### Computed minimum direct gaps of selected crystals that contain aluminium

Listed here are the minimum direct gaps of 15 crystals that contain aluminium, as obtained from HSE06 calculations run in VASP 6.6.1. All structures come from a preceding relaxation carried out with r2SCAN. Mind that the mean atomic mass is not calculated here. It is fixed by the chemical formula.

| crystal | minimum direct gap (eV) | mean atomic mass (u) |
|---|---|---|
| AlBN2 (Pmc2_1) | 6.1 | 16 |
| ScAlSb2O6 (R3m) | 4.5 | 41 |
| Sc2AlGaN4 (P3m1) | 4.0 | 30 |
| AlGaIn2O6 (P-6m2) | 3.9 | 42 |
| YAlN2 (C2/m) | 2.7 | 36 |
| Al3InP4 (Amm2) | 2.2 | 40 |
| AlIn2P3 (P3m1) | 2.0 | 58 |
| Al4Cu2AsPSe4 (C222) | 1.9 | 55 |
| Al2In2As3P (Amm2) | 1.7 | 67 |
| AlIn2N3 (Imm2) | 1.6 | 50 |
| Al6SbAs5 (P3m1) | 1.6 | 55 |
| Al2GaSbP2 (Imm2) | 1.5 | 51 |
| AlAs (Pa-3) | 1.0 | 51 |
| AlIn2Sb3 (I-4m2) | 0.9 | 104 |
| AlIn5As2P4 (P3m1) | 0.9 | 73 |

The 4 crystals that contain nitrogen have a mean minimum direct gap of 3.6 eV. For the others, the mean is 2.0 eV. There is a tendency for the minimum direct gap to be smaller when the mean atomic mass is higher. Compare Al2In2As3P with AlAs. The mean atomic mass of Al2In2As3P is higher (67 u against 51 u), while its minimum direct gap is larger (1.7 eV against 1.0 eV), contrary to the tendency.